The calculations used PBE in GPAW and cover 9 crystals of three elements. For each, the table gives the formation energy, minimum direct gap, density and mean nearest-neighbour distance.

| crystal | formation energy (eV/atom) | minimum direct gap (eV) | density (g/cm³) | mean nearest-neighbour distance (Å) |
|---|---|---|---|---|
| Si3GeO8 (P3m1) | −2.35 | 4.609 | 2.122 | 1.63 |
| Sc3InO6 (R3) | −3.01 | 3.859 | 4.707 | 2.08 |
| Mg2ZnO3 (Immm) | −2.22 | 3.324 | 4.579 | 2.12 |
| Al3AsP2 (Imm2) | −0.58 | 1.605 | 2.769 | 2.40 |
| AuBS2 (I-42d) | −0.07 | 1.552 | 6.906 | 2.10 |
| RbAgO (I4/mmm) | −0.78 | 1.459 | 4.523 | 2.34 |
| PtTeS (F-43m) | −0.36 | 0.788 | 7.614 | 2.51 |
| Ga3AlAs4 (Pmm2) | −0.38 | 0.520 | 4.657 | 2.49 |
| HfTiC2 (R3m) | −0.24 | 0.356 | 7.069 | 2.08 |

There is a tendency for the formation energy to be lower where the minimum direct gap is larger. AuBS2 and Ga3AlAs4 run against this tendency. AuBS2 has the larger minimum direct gap of the two (1.552 eV against 0.520 eV), yet its formation energy is higher (−0.07 eV/atom against −0.38 eV/atom).